Crystals that contain magnesium: calculated band gap and formation energy

Using PBEsol within VASP, we calculated the band gap and formation energy of 17 crystals that contain magnesium. The results are collected in the table.

```
crystal	structure	band gap (eV)	formation energy (eV/atom)
SrMgHfTiO6	Pmm2	2.6	-3.141
MgScZnAl3O8	R3m	3.9	-2.952
Mg2CdPbF8	I4/mmm	3.7	-2.769
Mg4GeSnO8	P3m1	2.6	-2.280
Sr4Mg2P3Cl3	C2/m	0.0	-1.339
Mg3HgSeS3	Pm	1.3	-1.071
Mg4Te2SeS	R3m	1.5	-1.024
MgSiN2	P3m1	1.5	-0.961
Mg4Ga2Ag2Se3S5	P1	1.8	-0.909
Mg3Zn2Se5	I4/mmm	0.0	-0.905
MgNbPt2	P4/mmm	0.0	-0.764
Sr2Mg5Pt5	Amm2	0.0	-0.630
MgNi2P	Pnma	0.0	-0.620
Mg3AsP	Cmme	0.4	-0.455
MgGaTe2I	P2/m	0.0	-0.374
MgSc	C2/m	0.0	0.013
MgScGaC2	P-4m2	0.1	0.528
```

The formation energy ranges from -3.141 eV/atom for SrMgHfTiO6 to 0.528 eV/atom for MgScGaC2. With some exceptions, the crystals with a higher formation energy show a smaller band gap. A counterexample is given by Mg3AsP and Sr4Mg2P3Cl3. With a formation energy of -0.455 eV/atom, Mg3AsP exceeds Sr4Mg2P3Cl3 (-1.339 eV/atom) in this respect, but its band gap, 0.4 eV, is larger than the 0.0 eV found for Sr4Mg2P3Cl3. Another deviation is found for MgScGaC2 relative to Mg3Zn2Se5. Despite a higher formation energy (0.528 eV/atom versus -0.905 eV/atom), MgScGaC2 has a band gap of 0.1 eV, which is larger than the 0.0 eV obtained for Mg3Zn2Se5. The formation energy of Mg4Ga2Ag2Se3S5 (-0.909 eV/atom) is close to that of Mg3Zn2Se5 (-0.905 eV/atom), whereas their band gap values, 1.8 eV and 0.0 eV, are distinctly different. For the 3 entries that contain oxygen, the mean formation energy amounts to -2.791 eV/atom, as against -0.806 eV/atom for the rest.